The table below lists the band gap and electron affinity of 9 films that contain silicon. All values were calculated with PBE+D3 in CP2K. The crystal structures had been relaxed with PBE before these calculations.

| crystal | crystal structure | film | band gap (eV) | electron affinity (eV) |
|---|---|---|---|---|
| SiGeO4(001) | P2_1 | 14.3 Å | 2.7 | 5.485 |
| SnSiO4(100) | P-42_1m | 4.5 Å | 2.6 | 5.456 |
| SiO2(0001) | P3_121 | 5.5 Å | 3.5 | 4.875 |
| Si2GeC(110) | Pmc2_1 | 9.0 Å | 0.7 | 4.213 |
| SrAl2Si2(10-11) | P-3m1 | 6.5 Å | 0.2 | 4.036 |
| Si3N4(0001) | P6_3/m | 7.3 Å | 1.9 | 3.966 |
| Li4SiGeS6(010) | Cm | 17.7 Å | 2.4 | 3.671 |
| Si2CN4(100) | Aea2 | 13.8 Å | 3.7 | 3.050 |
| SiC(10-10) | P6_3mc | 5.4 Å, H-capped | 3.2 | 1.849 |

The electron affinity ranges from 1.849 eV for SiC(10-10) to 5.485 eV for SiGeO4(001). No clear trend connects the band gap with the electron affinity here. A mean electron affinity of 5.272 eV is found for the 3 crystals that contain oxygen. The rest of the table gives a mean of 3.464 eV.